# Summary: net spin moment per atom, band gap on the k-point mesh and volume per atom of crystals of space group C2/m

I calculated the net spin moment per atom, band gap on the k-point mesh and volume per atom of 7 crystals of space group C2/m with PBE+U, using VASP 6.6.1, and the values are collected below. Zero stands for any gap under 0.1 eV.

```
crystal,net moment per atom (μB),gap on the k-point mesh (eV),volume per atom (Å³)
LuVMn6O12,1.30,0.37,10.73
Cs2V3CuF12,0.11,0.00,17.03
BaFe4O6,0.00,0.14,12.40
Na2TaFe3O8,0.36,1.97,12.36
V4Ni3AgO12,0.05,0.00,10.19
K3GdO3,1.00,2.04,23.06
Mn4In2O9,1.00,0.23,12.58
```

As a tendency, I see a larger net spin moment per atom in the crystals whose band gap on the k-point mesh is larger. Compared with Cs2V3CuF12, BaFe4O6 has a larger band gap on the k-point mesh (0.14 eV against 0.00 eV) and still a net spin moment per atom that is smaller (0.00 μB against 0.11 μB). At the top of the range in net spin moment per atom is LuVMn6O12 with 1.30 μB, at the bottom BaFe4O6 with 0.00 μB. I cannot tell from calculations of this kind whether all of these crystals can be made, and some exist only on paper.